**Densities of states near the Fermi level in a set of crystals of three elements**

The table gives calculated densities of states near the Fermi level for 14 crystals of three elements. The calculations were done in Quantum ESPRESSO at the PBE level. The structures we used were relaxed beforehand with a different method, PBEsol. The mean atomic mass in the table is not a calculated result, since it follows directly from the formula.

```
crystal,DOS within 0.2 eV of the Fermi level (states/eV per atom),mean atomic mass (u)
Ni2SnBi (P-6m2),0.54,111.27
ZrPtGe2 (Pmc2_1),0.49,107.89
Ta3WC4 (Pm-3m),0.35,96.84
Cd2ReC2 (Imm2),0.39,87.01
TlCu4Se3 (P4/mmm),0.33,86.93
Al5Rh4Ir (P4/m),0.27,73.88
MnWSi2 (Amm2),0.65,73.74
Hf3V2N5 (Immm),0.60,70.74
YNi4Cu (Cmmm),0.92,64.54
ZrMoN2 (R-3m),0.53,53.80
Al3CuAg (P3m1),0.30,50.47
V3WN4 (P-3m1),0.32,49.09
CdCoB2 (Amm2),0.55,48.24
TiAl2Cu (R3m),0.58,41.34
```

We looked for a link between the density of states near the Fermi level and the mean atomic mass, but in this table there is no clear one. Ni2SnBi and ZrMoN2 have nearly the same density of states near the Fermi level (0.54 states/eV per atom and 0.53 states/eV per atom), but their mean atomic masses are clearly different (111.27 u and 53.80 u).